**Minimum direct gap, effective electron mass and effective hole mass in a set of crystals of two elements**

The table below lists minimum direct gap, effective electron mass and effective hole mass for 8 crystals of two elements, calculated with r2SCAN+rVV10 in VASP 6.6.1. Before these calculations, all structures were relaxed with r2SCAN.

```
crystal        minimum direct gap (eV)  electron mass (mₑ)  hole mass (mₑ)
SnC (P6_3mc)                       1.0                0.09            0.23
Sr3Sb4 (Fdd2)                      0.7                0.25            0.76
ZrC (P6_3mc)                       1.0                0.39            1.13
SiO2 (rutile)                      6.5                0.44            1.23
Ta2O5 (Pmm2)                       3.1                0.59            1.80
Nb2O5 (Pmmn)                       3.4                0.66            2.17
HfO2 (P2_1/c)                      4.6                1.37            2.51
Ta2O5 (C2/c)                       3.8                1.97            3.87
```

The minimum direct gap is largest for SiO2, with 6.5 eV, and smallest for Sr3Sb4, with 0.7 eV. In most pairs of crystals, the one with the larger effective hole mass also has the larger minimum direct gap. The tendency does not hold for Nb2O5 and SiO2. Although Nb2O5 has the larger effective hole mass, 2.17 mₑ compared with 1.23 mₑ, its minimum direct gap of 3.4 eV is smaller than the 6.5 eV of SiO2.